Using UPET and the PET-OMat-S method, we computed the density, elastic constant C13 and minimum optical phonon frequency for 7 crystals that contain oxygen, and the table gathers them in one place. Only the mean atomic mass does not come from the calculations, since it is determined by the formula.

| crystal | structure | density (g/cm³) | mean atomic mass (u) | C13 (GPa) | min. optical phonon at Γ (cm⁻¹) |
|---|---|---|---|---|---|
| CuPtSeO | R3m | 10.0 | 88.40 | 102 | 114.23 |
| HfPdO3 | R-3 | 8.6 | 66.58 | 99 | 101.64 |
| VIn3O6 | R3 | 6.5 | 49.14 | 108 | 125.05 |
| BaFe2SnO6 | P4/mmm | 6.2 | 46.37 | 104 | -144.88 |
| Na2PdO6 | R-3 | 3.9 | 27.60 | 47 | 90.12 |
| TiAlO3 | R3c | 4.2 | 24.57 | 110 | 204.32 |
| Al2O3 | R-3c | 3.9 | 20.39 | 111 | 290.66 |

The highest elastic constant C13 belongs to Al2O3 (111 GPa), while Na2PdO6 has the lowest (47 GPa). As a rule of thumb, the elastic constant C13 follows the minimum optical phonon frequency here. A crystal whose minimum optical phonon frequency is higher mostly has an elastic constant C13 that is higher. Compare HfPdO3 and BaFe2SnO6: the minimum optical phonon frequency is higher for HfPdO3 (101.64 cm⁻¹, against -144.88 cm⁻¹), while the elastic constant C13 is lower (99 GPa, against 104 GPa). If any phonon frequency in the table is negative, the structure has an imaginary mode. That is enough to say that the crystal is not stable in this form.